**Crystals that contain nitrogen: formation energy and electronic permittivity**

The table below lists 9 crystals that contain nitrogen with their formation energy and electronic permittivity, all calculated with r2SCAN+D3(BJ)-ATM in the unnamed code.

```
crystal,structure,formation energy (eV/atom),electronic relative permittivity
ScAlN2,R-3m,-1.793,7.13
ZrTi3N4O2,Amm2,-2.205,7.13
AgPN2,I-42d,-0.205,5.51
Ag2AsPN4,I-4,0.142,5.98
ScBN2,R-3m,-0.401,9.84
Zr2TiZn3N6,P31m,-1.116,8.60
ZnCd2C3N6,C2/m,-0.082,4.28
ZnAlNO,Pmc2_1,-1.714,4.16
AlCdNO,Pmc2_1,-1.501,4.72
```

Among these crystals, ScBN2 has the highest electronic permittivity, at 9.84, and ZnAlNO the lowest electronic permittivity, at 4.16. In this table, the formation energy and the electronic permittivity show no clear relation to each other.